The table below gives the elastic constant C13 and shear modulus of 17 crystals of space group R3m that contain nitrogen, all calculated with PET-MAD-S 1.6 in UPET.

| crystal | C13 (GPa) | shear modulus (GPa) |
|---|---|---|
| BaSrBrN | 25.8 | 24.43 |
| GaInSbN | 45.3 | 26.21 |
| GaIn4As2N3 | 65.8 | 28.36 |
| Mg2AuN | 55.0 | 45.68 |
| AlIn4N5 | 86.4 | 60.26 |
| CaScGaN2 | 41.6 | 80.42 |
| InAlN2 | 86.5 | 82.66 |
| HfTiSiN | 113.6 | 92.37 |
| Y2ScAlN4 | 78.6 | 105.46 |
| VWCN | 188.3 | 118.17 |
| Ge2SnN4 | 93.9 | 128.96 |
| TiMoCN | 205.9 | 128.97 |
| YSc3AlN5 | 79.9 | 142.21 |
| Si3GeSn2N8 | 96.3 | 157.22 |
| Hf4TiC2N3 | 128.7 | 159.25 |
| HfVCN | 148.9 | 161.60 |
| GaB4N5 | 94.5 | 241.08 |

There is a tendency for the elastic constant C13 to be higher in crystals whose shear modulus is higher. Not every pair follows the tendency. YSc3AlN5 has a higher shear modulus than HfTiSiN (142.21 GPa against 92.37 GPa), yet its elastic constant C13 of 79.9 GPa is lower than the 113.6 GPa of HfTiSiN. Ge2SnN4 and TiMoCN have nearly the same shear modulus (128.96 GPa and 128.97 GPa) but clearly different elastic constants C13 (93.9 GPa and 205.9 GPa).